### Computed density and mean nearest-neighbour distance for crystals of three elements

The table that follows reports the density and mean nearest-neighbour distance of 14 crystals of three elements, each calculated with PET-MAD-S 1.6 in UPET.

\begin{tabular}{lrr}
\hline
crystal & density (g/cm³) & mean nearest-neighbour distance (Å) \\
\hline
AgWO3 (cubic perovskite) & 9.6 & 2.107 \\
Mo2SiGe3 (Amm2) & 8.3 & 2.633 \\
Mg3ScAg4 (Im-3m) & 6.1 & 2.894 \\
Ga3Te2S (P-3m1) & 6.0 & 2.789 \\
LaSiGe (I-4m2) & 5.9 & 2.681 \\
InBO3 (R-3c) & 5.5 & 1.535 \\
Ba3Zr2Te7 (I4/mmm) & 5.5 & 3.027 \\
AlGa3Sb4 (P3m1) & 5.2 & 2.661 \\
RbSnAs (P6\_3mc) & 4.6 & 2.966 \\
Sc5AlN6 (C2/m) & 4.3 & 2.170 \\
Li2MgSn (Heusler) & 3.6 & 2.866 \\
Al3PN2 (P3m1) & 2.9 & 1.964 \\
Mg5AlIn (C2/m) & 2.8 & 2.888 \\
NaClF2 (R-3m) & 2.5 & 1.959 \\
\hline
\end{tabular}

The largest mean nearest-neighbour distance in the table belongs to Ba3Zr2Te7 (3.027 Å), and the smallest belongs to InBO3 (1.535 Å). Across these crystals, knowing the mean nearest-neighbour distance says little about the density.